# Results for point defects in crystals that contain titanium: maximum atomic spin moment, defect formation energy, maximum gap near the Fermi level and outward shift of the neighbours

The maximum atomic spin moment, defect formation energy, maximum gap near the Fermi level and outward shift of the neighbours of 6 point defects in crystals that contain titanium were computed in the unnamed code at the PBE level and are listed here.

```
crystal        crystal structure                                      defect  max. spin moment of an atom (μB)  defect formation energy (eV)  max. gap near the Fermi level (eV)  mean outward shift of neighbours (Å)
NaSr2LaTi4O12              P-42m                Ti vacancy, cell of 39 atoms                               0.4                         14.50                               1.949                                 0.099
Ba2TiPbO6                   P4mm                Ti vacancy, cell of 39 atoms                               0.9                         14.45                               1.428                                 0.150
TiO2                        C2/m  Ti vacancy (5-fold site), cell of 35 atoms                               0.4                          4.14                               2.064                                 0.256
La4Ti5Te3O24                  P1  Ti vacancy (site 1 of 5), cell of 35 atoms                               0.6                         11.14                               1.831                                 0.231
TiSiO4                        P2  Ti vacancy (site 2 of 2), cell of 35 atoms                               0.7                         16.66                               2.789                                -0.121
ZrTi3O8                     C222  Ti vacancy (site 1 of 2), cell of 35 atoms                               0.5                         13.39                               1.845                                 0.363
```

- In most pairs, the crystal with the larger outward shift of the neighbours has the lower defect formation energy.
- The tendency fails for the Ti vacancy in ZrTi3O8 and the Ti vacancy in TiO2. Although the Ti vacancy in ZrTi3O8 has the larger outward shift of the neighbours, 0.363 Å against 0.256 Å, its defect formation energy of 13.39 eV is higher than the 4.14 eV of the Ti vacancy in TiO2.
- At 0.363 Å, the outward shift of the neighbours of the Ti vacancy in ZrTi3O8 is the largest in the set, and at -0.121 Å, that of the Ti vacancy in TiSiO4 is the smallest.

Only neutral defects are considered. Atoms are exchanged with the pure elements in the energies given.